Volume per atom, formation energy and density for crystals of three elements

For 11 crystals of three elements, the table gives the volume per atom, formation energy and density, as calculated with PET-MAD-S 1.6 in UPET. The mean atomic mass is not a calculated result. It follows from the formula.

| crystal | structure | volume per atom (Å³) | formation energy (eV/atom) | mean atomic mass (u) | density (g/cm³) |
|---|---|---|---|---|---|
| CsPbBr3 | Amm2 | 40.67 | -1.6169 | 116.0 | 4.734 |
| LiSbTe2 | R3m | 35.93 | -0.3853 | 96.0 | 4.436 |
| La2BiSb3 | Aem2 | 31.50 | -0.9673 | 142.0 | 7.487 |
| AlInTe3 | R-3 | 29.67 | -0.3923 | 104.9 | 5.872 |
| ZnCd5Se6 | R3 | 27.71 | -0.7754 | 91.8 | 5.500 |
| Cd3SbP | Pmm2 | 26.91 | -0.0297 | 98.0 | 6.047 |
| Si2Ge3Sn | Cc | 23.55 | 0.0383 | 65.5 | 4.615 |
| TiPbS3 | cubic perovskite | 21.56 | -1.0100 | 70.2 | 5.411 |
| Al5InP6 | Pmm2 | 21.31 | -0.6688 | 36.3 | 2.829 |
| MgBe2P2 | P-3m1 | 14.36 | -0.5657 | 20.9 | 2.411 |
| Al5PC3 | P6_3mc | 13.23 | -0.2467 | 22.4 | 2.815 |

The largest volume per atom belongs to CsPbBr3, at 40.67 Å³. The smallest belongs to Al5PC3, at 13.23 Å³. Mean atomic mass and volume per atom mostly rise together: a higher mean atomic mass usually means a larger volume per atom. AlInTe3 and LiSbTe2 go against this. AlInTe3 has the higher mean atomic mass (104.9 u against 96.0 u), yet its volume per atom is smaller: 29.67 Å³ against 35.93 Å³.